## Computed mean nearest-neighbour distance and density of states near the Fermi level for a set of crystals that contain tantalum

This entry collects the mean nearest-neighbour distance and density of states near the Fermi level of 15 crystals that contain tantalum. The values are results of RPBE calculations performed with SIESTA.

```
crystal,structure,mean nearest-neighbour distance (Å),DOS within 0.2 eV of the Fermi level (states/eV per atom)
TaN,WC type,2.25,0.03
Ti2Ta2VN5,I4mm,2.12,0.52
TaVN,P4/nmm,2.15,0.46
TaNbN,P4/nmm,2.25,0.59
TiTaC,R3m,2.15,0.71
TiTaAl2,I4/mmm,2.84,0.61
TaV2,cubic Laves,2.69,1.42
Hf2Ta3C5,R-3m,2.27,0.26
TaNbMo,I4mm,2.80,0.96
HfTaC,R3m,2.22,0.63
HfTaCo4Si4,Cmmm,2.37,0.51
TaMo7,C2/m,2.75,0.56
TaAl2,Cmmm,2.75,0.46
ZrTaC,R3m,2.23,0.65
TaRu,P4/mmm,2.77,1.02
```

Comparison of the density of states near the Fermi level with the mean nearest-neighbour distance reveals no consistent tendency in either direction. The density of states near the Fermi level ranges from 0.03 states/eV per atom for TaN to 1.42 states/eV per atom for TaV2.